# Calculated band gap, volume per atom and formation energy of crystals of space group R-3m that contain oxygen

Please find below the band gap, volume per atom and formation energy of 16 crystals of space group R-3m that contain oxygen, which I calculated with PBE in SIESTA.

| crystal | band gap (eV) | volume per atom (Å³) | formation energy (eV/atom) |
|---|---|---|---|
| Li3AlNi3O8 | 0.00 | 9.1 | -1.6450 |
| Fe2SO | 0.00 | 11.9 | -0.5668 |
| HfNbO4 | 0.00 | 10.8 | -3.0076 |
| In2CO | 0.00 | 14.2 | 0.0824 |
| RbKCu2O3 | 0.00 | 24.5 | -0.7696 |
| Co2SO | 0.00 | 11.3 | -0.3117 |
| Li3VNi3O8 | 0.00 | 9.4 | -1.5544 |
| SrCd3O4 | 0.47 | 14.3 | -1.6503 |
| NaCu3O2 | 1.15 | 15.0 | -0.5980 |
| MgCdO2 | 1.23 | 11.7 | -1.9037 |
| RbKSn2O3 | 1.34 | 23.9 | -1.4275 |
| Sr2SO | 2.47 | 22.5 | -2.4933 |
| Zr3Hf2O10 | 3.32 | 11.1 | -3.4575 |
| SrCa3O4 | 3.44 | 15.0 | -3.0893 |
| Y4Hf3SnO14 | 3.48 | 13.3 | -3.3226 |
| NaYO2 | 4.28 | 14.2 | -2.8700 |

Crystals with a higher formation energy tend, on the whole, to have a smaller band gap. This does not hold for RbKSn2O3 and HfNbO4. The formation energy of RbKSn2O3 is higher, at -1.4275 eV/atom against -3.0076 eV/atom, but its band gap is larger, at 1.34 eV against 0.00 eV.